Calculations with TPSS in VASP 6.6.1 provided the bulk modulus, Young's modulus and mean nearest-neighbour distance of 6 crystals of two elements, which are listed in the table below.

| crystal | bulk modulus (GPa) | Young's modulus (GPa) | mean nearest-neighbour distance (Å) |
|---|---|---|---|
| WO3 (ReO3 type) | 243.2 | 328.09 | 1.9153 |
| AlN (NiAs type) | 246.9 | 438.32 | 2.0460 |
| WS3 (ReO3 type) | 100.0 | 111.72 | 2.3391 |
| GaP (zinc blende) | 79.3 | 129.45 | 2.3739 |
| InAs (zinc blende) | 50.3 | 64.20 | 2.6691 |
| BaI2 (fluorite) | 19.3 | 20.19 | 3.6068 |

The mean nearest-neighbour distance ranges from 1.9153 Å for WO3 to 3.6068 Å for BaI2. The mean nearest-neighbour distance and the bulk modulus tend to move in opposite directions: where the mean nearest-neighbour distance is larger, the bulk modulus is mostly lower. The comparison of AlN with WO3 departs from the trend: the mean nearest-neighbour distance is 2.0460 Å for AlN and 1.9153 Å for WO3, but the bulk modulus is 246.9 GPa and 243.2 GPa, so AlN has the higher value.